# Elastic constant C12, maximum zone-centre phonon frequency without LO shift and mean nearest-neighbour distance of crystals that contain antimony, calculated

Scope: 13 crystals that contain antimony. Quantities: elastic constant C12, maximum zone-centre phonon frequency without LO shift and mean nearest-neighbour distance. All were calculated with PET-MAD-S 1.6+D3(BJ) in UPET.

```
crystal	structure	C12 (GPa)	max. phonon at Γ, no LO shift (cm⁻¹)	mean nearest-neighbour distance (Å)
CsHgSb	P6_3/mmc	22.4	136.05	3.2148
BiSbI6	P312	7.2	154.06	3.0394
BiSb3Te5Se	R3m	20.6	186.47	3.0012
Bi3SbSe6	R3m	22.1	201.39	2.8721
GaIn5Sb6	P-4m2	19.5	205.11	2.7786
Mg3SbP	P3m1	53.7	311.95	2.6853
Al3Sb2As	P3m1	36.4	361.54	2.5564
AlIn4Sb2P3	R3m	40.0	418.16	2.5393
Al2SbAs	P-4m2	23.9	362.75	2.5260
Al4SbAs3	P-43m	47.1	385.91	2.4892
Ga5SbAs4	R3m	36.0	276.51	2.4561
Ga4SbAsP2	I-4	48.9	359.06	2.4030
B6Sb	R-3m	123.2	1008.17	1.8018
```

- B6Sb has the highest elastic constant C12 in the table, at 123.2 GPa. BiSbI6 has the lowest, at 7.2 GPa.
- The trend is positive. Crystals whose maximum zone-centre phonon frequency without LO shift is higher usually show a higher elastic constant C12.
- An exception: GaIn5Sb6 has a higher maximum zone-centre phonon frequency without LO shift than CsHgSb (205.11 cm⁻¹, 136.05 cm⁻¹), but a lower elastic constant C12 (19.5 GPa, 22.4 GPa).
- Grouped by whether they contain bismuth: mean elastic constant C12 is 16.6 GPa for the 3 that do and 45.1 GPa for those that do not.

Whether each of these crystals can actually be made is not shown by these calculations. Some are known only on paper.